Calculated electron affinity, ionisation energy and band gap (method HSE06@PBE, code GPAW) are tabulated for 18 films that contain magnesium. The crystal structures had been relaxed beforehand with PBEsol.

| crystal | crystal structure | film | electron affinity (eV) | ionisation energy (eV) | band gap (eV) |
|---|---|---|---|---|---|
| Mg3H2Cl4(100) | I4/mmm | 7.3 Å | 2.59 | 8.27 | 5.7 |
| MgSiO3(001) | C2/c | 9.8 Å | 2.66 | 7.53 | 4.9 |
| Mg3Zn2O5(010) | Immm | 6.4 Å | 2.39 | 6.50 | 4.1 |
| Mg3Se2S(100) | I-4m2 | 4.1 Å | 2.71 | 6.79 | 4.1 |
| MgZn3O4(11-20) | P3m1 | 6.5 Å | 3.85 | 7.40 | 3.6 |
| MgPbSeS(11-20) | R3m | 4.0 Å | 2.54 | 5.86 | 3.3 |
| MgCdSeS(11-20) | P3m1 | 12.5 Å | 3.78 | 6.86 | 3.1 |
| MgCdSe2(010) | Pmn2_1 | 8.5 Å | 3.74 | 6.72 | 3.0 |
| MgCd3Se2S2(010) | Cm | 6.3 Å | 3.66 | 6.43 | 2.8 |
| MgCd2Se3(100) | I-4m2 | 8.6 Å | 3.90 | 6.47 | 2.6 |
| MgSnO2(010) | P2_1/m | 5.3 Å | 2.83 | 5.18 | 2.4 |
| MgZn2Te2Se(010) | Imm2 | 6.4 Å | 3.43 | 5.68 | 2.2 |
| MgCd2HgSe4(010) | Cm | 8.6 Å | 4.13 | 6.33 | 2.2 |
| MgGeAs2(010) | Pna2_1 | 12.6 Å | 3.92 | 5.58 | 1.7 |
| MgSnS2(001) | – | 10 Å, Sn at the surface | 3.43 | 4.74 | 1.3 |
| Mg3Te2S(110) | – | 12 Å, S at the surface | 3.47 | 4.74 | 1.3 |
| MgSiAs2(110) | I-42d | 6.3 Å | 4.53 | 5.47 | 0.9 |
| MgCd2AsP(11-20) | P3m1 | 6.3 Å | 4.75 | 5.28 | 0.5 |

The ionisation energy follows the band gap in most cases: a larger band gap, a higher ionisation energy. Mg3Zn2O5(010) has a larger band gap than MgCdSeS(11-20), 4.1 eV against 3.1 eV, but a lower ionisation energy, 6.50 eV against 6.86 eV. This runs against the trend. Mg3H2Cl4(100) marks the upper end of the band gap range with 5.7 eV, and MgCd2AsP(11-20) the lower end with 0.5 eV.